### Density and volume per atom for a set of crystals of space group P3m1

This section reports density and volume per atom of 11 crystals of space group P3m1, computed with SevenNet-0 in SevenNet. Mean atomic masses in the table are derived from the formulae, not from the calculations.

\begin{tabular}{lrrr}
\hline
crystal & mean atomic mass (u) & density (g/cm³) & volume per atom (Å³) \\
\hline
LaY & 114 & 5.423 & 34.9 \\
AlGaIn2Sb4 & 102 & 5.075 & 33.3 \\
AlCuTe2 & 86 & 5.121 & 28.0 \\
ZrHfSO & 79 & 8.838 & 14.9 \\
Mn3Cu3Sb2As & 75 & 6.850 & 18.2 \\
SiPbC2 & 65 & 7.526 & 14.3 \\
Al2WMoN4 & 49 & 6.964 & 11.6 \\
Mg4As2S & 40 & 2.393 & 27.7 \\
VFeC & 40 & 6.357 & 10.3 \\
Al6SbN5 & 29 & 3.747 & 13.1 \\
MgSiN2 & 20 & 2.986 & 11.2 \\
\hline
\end{tabular}

In general, the volume per atom is larger where the mean atomic mass is higher. The relation is a tendency, not a rule. The tendency does not hold for SiPbC2 compared with Mg4As2S. With a higher mean atomic mass (65 u, against 40 u for Mg4As2S), SiPbC2 has a smaller volume per atom, 14.3 Å³ against 27.7 Å³. Splitting the table by whether the crystals contain nitrogen gives mean volumes per atom of 12.0 Å³ for those 3 crystals and 22.7 Å³ for the others.